### Calculated values of mean nearest-neighbour distance, density and formation energy for crystals that contain cobalt

The table lists the mean nearest-neighbour distance, density and formation energy of 6 crystals that contain cobalt, calculated with PBE in VASP.

| crystal | structure | mean nearest-neighbour distance (Å) | density (g/cm³) | formation energy (eV/atom) |
|---|---|---|---|---|
| AlCoAgRu | F-43m | 2.6369 | 8.7 | 0.14 |
| AlCo2Ni | P-6m2 | 2.4781 | 7.3 | -0.06 |
| CoNiAs2 | Pmma | 2.4155 | 7.9 | -0.27 |
| HfCo2MoSi2 | Pmn2_1 | 2.3983 | 9.2 | -0.69 |
| Co2PtRuSi8 | Pmm2 | 2.3435 | 6.2 | -0.41 |
| CaCoCO2 | P4/mmm | 2.0268 | 4.3 | -0.64 |

Of the crystals in the table, AlCoAgRu has the largest mean nearest-neighbour distance (2.6369 Å) and CaCoCO2 the smallest mean nearest-neighbour distance (2.0268 Å). Where the mean nearest-neighbour distance is larger, the formation energy is usually higher too. Compared with Co2PtRuSi8, HfCo2MoSi2 has a larger mean nearest-neighbour distance (2.3983 Å against 2.3435 Å) but a lower formation energy (-0.69 eV/atom against -0.41 eV/atom), contrary to the trend.

PBE usually gives volumes slightly larger than measured, and therefore densities slightly too low.